**Comparing work function and surface energy among films with (11-20) faces that contain silver**

The table summarizes PBE results from GPAW for the work function and surface energy of 13 films with (11-20) faces that contain silver.

```
crystal         crystal structure   film  work function (eV)  surface energy (J/m²)
Zn3Ag(11-20)                P-6m2  8.6 Å               4.223                    0.8
Zn3CuAg(11-20)               P3m1  4.2 Å               4.012                    0.7
InAgS2(11-20)                R-3m  5.7 Å               4.633                    0.6
AgSbTe2(11-20)               R-3m  6.5 Å               4.600                    0.4
GaAg2Sn(11-20)              P-6m2  8.1 Å               4.131                    0.4
InAgSn(11-20)                P3m1  5.1 Å               4.115                    0.4
CoAg(11-20)                  R-3m  9.5 Å               4.208                    1.0
Ag2F(11-20)             CdI2 type  4.6 Å               4.432                    0.6
LiAgH3(11-20)                 R3c  7.5 Å               4.378                    0.2
AgBiS2(11-20)                R-3m  6.1 Å               4.527                    0.5
Li2Ag(11-20)                  R3m  5.9 Å               3.019                    0.5
InAg3(11-20)                P-6m2  7.7 Å               4.066                    0.6
RhAgO2(11-20)                R-3m  4.7 Å               4.487                    1.3
```

The largest work function in the table belongs to InAgS2(11-20) (4.633 eV), and the smallest to Li2Ag(11-20) (3.019 eV). Knowing the surface energy of a crystal here tells us little about its work function.